**Mean nearest-neighbour distance, net spin moment per atom and density calculated for crystals that contain barium**

I calculated the mean nearest-neighbour distance, net spin moment per atom and density of 7 crystals that contain barium with PBEsol, using VASP 6.6.1, and collected the results in the following table.

```
crystal           structure  mean nearest-neighbour distance (Å)  net moment per atom (μB)  density (g/cm³)
BaFe2Se4             P6_322                                2.453                       0.0             4.72
Ba2VPN4                P4mm                                2.049                       0.1             5.82
BaHfFe2O6            P4/mmm                                2.011                       0.4             8.28
Ba2FeMoO6             Fm-3m                                2.138                       0.4             6.67
BaMnO3     cubic perovskite                                2.111                       0.6             6.73
BaCoSO                 Cmcm                                2.226                       0.7             5.54
Ba2EuSi6              P-3m1                                2.655                       0.8             4.78
```

- The mean nearest-neighbour distance ranged from 2.011 Å for BaHfFe2O6 to 2.655 Å for Ba2EuSi6.
- When the crystals were compared, those with a higher density mostly had a smaller mean nearest-neighbour distance.
- This did not hold for Ba2FeMoO6 and Ba2VPN4. The density of Ba2FeMoO6 was higher, 6.67 g/cm³ against 5.82 g/cm³, yet its mean nearest-neighbour distance was larger, 2.138 Å against 2.049 Å.